The table lists the mean nearest-neighbour distance and band gap of 9 crystals of space group R3m that contain oxygen, calculated with PBEsol in VASP.

\begin{tabular}{lrr}
\hline
crystal & mean nearest-neighbour distance (Å) & band gap (eV) \\
\hline
MgAlInO4 & 1.944 & 2.57 \\
ZnAlGa3CdO8 & 1.967 & 2.25 \\
Zn3Cd2O5 & 2.021 & 0.00 \\
InAgO3 & 2.052 & 0.00 \\
SrGeCO & 2.090 & 0.00 \\
HfPbO3 & 2.108 & 2.94 \\
SrHfO3 & 2.187 & 3.71 \\
CeO & 2.304 & 0.00 \\
NaSbSeO & 2.542 & 1.27 \\
\hline
\end{tabular}

No clear link between the mean nearest-neighbour distance and the band gap can be seen here.